The table below gives the Fermi velocity, phonon-limited resistivity at 300 K and electron mean free path at 300 K of 11 crystals of space group I4/mmm. All values were obtained from PBEsol calculations carried out in the unnamed code.

| crystal | mean Fermi velocity (×10⁵ m/s) | resistivity from phonons at 300 K (μΩ cm) | electron mean free path at 300 K (nm) |
|---|---|---|---|
| HfAu2 | 3.018 | 50 | 6.47 |
| InAu3 | 10.893 | 10 | 10.43 |
| Ta2Mo | 5.074 | 10 | 7.61 |
| ZrGa3 | 7.348 | 13 | 12.31 |
| CuPt2 | 3.541 | 10 | 7.36 |
| NbSi2 | 6.793 | 12 | 11.63 |
| CuRh2 | 3.247 | 13 | 4.83 |
| HfCd3 | 4.514 | 35 | 4.08 |
| NbPd3 | 4.591 | 13 | 12.11 |
| TiAl3 | 4.599 | 10 | 15.43 |
| AuPt2 | 3.627 | 10 | 8.03 |

At 10.893 ×10⁵ m/s, the Fermi velocity of InAu3 is the highest in the set. The lowest value, 3.018 ×10⁵ m/s, belongs to HfAu2. The electron mean free path at 300 K and the Fermi velocity broadly increase together across the table. TiAl3 and InAu3 depart from this pattern: with 15.43 nm against 10.43 nm, TiAl3 has the longer electron mean free path at 300 K, yet its Fermi velocity of 4.599 ×10⁵ m/s is lower than the 10.893 ×10⁵ m/s found for InAu3.